This entry collects band gap, formation energy and volume per atom of 9 crystals that contain zinc. We calculated everything with PBE, using Quantum ESPRESSO 7.5.

| crystal | structure | band gap (eV) | formation energy (eV/atom) | volume per atom (Å³) |
|---|---|---|---|---|
| ZnCdO2 | P4/mmm | 0.00 | -1.029 | 12.04 |
| ZnIr3N | Pm-3m | 0.00 | 0.489 | 13.50 |
| ZnSnN2 | R3m | 0.00 | 0.157 | 14.05 |
| ZnWF6 | R-3 | 0.00 | -2.210 | 14.30 |
| Cu2ZnSnS4 | I-42m | 0.00 | -0.460 | 20.47 |
| CaZn2As2 | P-3m1 | 0.38 | -0.663 | 21.35 |
| Zn2SeS | F-43m | 1.41 | -0.747 | 21.81 |
| ZnCd3Se2S2 | Fmm2 | 0.79 | -0.651 | 26.24 |
| ZnCd3Te2Se2 | Cmm2 | 0.43 | -0.523 | 31.24 |

The volume per atom runs from 12.04 Å³ for ZnCdO2 up to 31.24 Å³ for ZnCd3Te2Se2. There is a general tendency for a larger band gap to come with a larger volume per atom. Compare Zn2SeS with ZnCd3Te2Se2: band gap is 1.41 eV and 0.43 eV, volume per atom is 21.81 Å³ and 31.24 Å³. So Zn2SeS has the larger band gap but the smaller volume per atom. Splitting the table: the 3 crystals that contain selenium average 26.43 Å³ in volume per atom, the rest 15.95 Å³.